# Point defects in crystals that contain germanium compared by maximum gap near the Fermi level and substitution energy

The table lists the maximum gap near the Fermi level and substitution energy of 6 point defects in crystals that contain germanium, calculated with r2SCAN+rVV10 in VASP.

| crystal | crystal structure | defect | max. gap near the Fermi level (eV) | substitution energy (eV) |
|---|---|---|---|---|
| GeSnBi4Te8 | C2/m | Sb-doped, cell of 28 atoms | 0.46 | 0.8 |
| GeBi2Te4 | R-3m | Br-doped, cell of 28 atoms | 0.82 | −0.2 |
| Ge2Sb4Te7Se | Cm | Sn-doped, cell of 28 atoms | 0.25 | −0.3 |
| GeSb2Te4 | R3m | Zn-doped, cell of 28 atoms | 0.51 | −0.6 |
| PdGeS3 | C2/m | Si-doped, cell of 30 atoms | 1.33 | −1.0 |
| GeSe | Pnma | O-doped, cell of 32 atoms | 1.16 | −1.3 |

Of all crystals in the table, Si-doped PdGeS3 has the largest maximum gap near the Fermi level, at 1.33 eV. Sn-doped Ge2Sb4Te7Se has the smallest, at 0.25 eV. A higher substitution energy usually goes together with a smaller maximum gap near the Fermi level in this table. One exception is Sb-doped GeSnBi4Te8. Its substitution energy is higher than that of Sn-doped Ge2Sb4Te7Se (0.8 eV against −0.3 eV), but its maximum gap near the Fermi level, 0.46 eV, is larger than that of Sn-doped Ge2Sb4Te7Se, 0.25 eV.